Below, the table shows the maximum zone-centre phonon frequency without LO shift, minimum optical phonon frequency and lattice parameter a of 13 crystals with the Heusler structure that contain molybdenum, as we calculate them with MACE-MPA-0 in MACE.

| crystal | max. phonon at Γ, no LO shift (cm⁻¹) | min. optical phonon at Γ (cm⁻¹) | a (Å) |
|---|---|---|---|
| ZrNbMo2 | 191.8 | 144.37 | 6.59 |
| TaNbMo2 | 217.4 | 174.98 | 6.47 |
| TiNbMo2 | 238.6 | 160.08 | 6.42 |
| NbWMo2 | 236.7 | 174.20 | 6.40 |
| NbAlMo2 | 245.9 | 47.48 | 6.38 |
| Ta2CoMo | 229.6 | 128.59 | 6.29 |
| TiAlMo2 | 276.1 | -75.28 | 6.26 |
| AlRuMo2 | 306.4 | -48.69 | 6.23 |
| AlRu2Mo | 295.2 | 106.96 | 6.11 |
| AlOs2Mo | 257.7 | 59.32 | 6.10 |
| V2RuMo | 251.5 | 185.72 | 6.08 |
| MnMo2Si | 280.4 | -60.84 | 5.99 |
| AlNi2Mo | 264.9 | 116.47 | 5.91 |

Most crystals follow one pattern here: the higher the maximum zone-centre phonon frequency without LO shift, the lower the minimum optical phonon frequency. Compared with ZrNbMo2, V2RuMo goes against the trend. It has a higher maximum zone-centre phonon frequency without LO shift, 251.5 cm⁻¹ instead of 191.8 cm⁻¹, and still its minimum optical phonon frequency of 185.72 cm⁻¹ is higher than the 144.37 cm⁻¹ of ZrNbMo2. We find a further exception in AlNi2Mo and NbAlMo2. Although AlNi2Mo has the higher maximum zone-centre phonon frequency without LO shift (264.9 cm⁻¹ for AlNi2Mo, 245.9 cm⁻¹ for NbAlMo2), its minimum optical phonon frequency of 116.47 cm⁻¹ is higher than the 47.48 cm⁻¹ of NbAlMo2. At 185.72 cm⁻¹, the minimum optical phonon frequency of V2RuMo is the highest minimum optical phonon frequency in the table. The lowest minimum optical phonon frequency belongs to TiAlMo2, with -75.28 cm⁻¹. If we split the table, the 6 crystals that contain aluminium reach a mean minimum optical phonon frequency of 34.38 cm⁻¹, and the rest reach 129.59 cm⁻¹. We list imaginary phonon frequencies as negative numbers in the table. Whenever one appears, the structure is not stable in the form we give it.